## Calculated mean nearest-neighbour distance, band gap and density of crystals of space group P6_3mc

For 8 crystals of space group P6_3mc, the mean nearest-neighbour distance, band gap and density were calculated with VASP 6.6.1 at the r2SCAN level. The results are given in the table. Unlike the other quantities, the mean atomic mass follows from the composition alone and was not obtained from the calculations.

| crystal | mean nearest-neighbour distance (Å) | band gap (eV) | density (g/cm³) | mean atomic mass (u) |
|---|---|---|---|---|
| MgO | 1.9694 | 4.3 | 2.8 | 20.2 |
| ZnTe | 2.6458 | 1.8 | 5.6 | 96.5 |
| LiZnSb | 2.7315 | 0.8 | 5.3 | 64.7 |
| LiCdSb | 2.8768 | 0.5 | 5.4 | 80.4 |
| NbC | 2.0829 | 0.0 | 6.2 | 52.5 |
| ScCdGe | 2.7940 | 0.0 | 6.4 | 76.7 |
| Ru7B3 | 2.1324 | 0.0 | 10.8 | 74.0 |
| WMo3N4 | 2.1448 | 0.0 | 10.8 | 66.0 |

The mean nearest-neighbour distance and the mean atomic mass are found to rise together in most cases. LiZnSb goes against this: its mean nearest-neighbour distance is larger than that of Ru7B3 (2.7315 Å against 2.1324 Å), yet its mean atomic mass is lower (64.7 u against 74.0 u). For ScCdGe relative to ZnTe, too, the tendency is not observed. With 2.7940 Å against 2.6458 Å, the mean nearest-neighbour distance of ScCdGe is larger, whereas its mean atomic mass of 76.7 u is lower than the value of 96.5 u found for ZnTe. Of all entries, LiCdSb has the largest mean nearest-neighbour distance and MgO the smallest, with 2.8768 Å and 1.9694 Å respectively.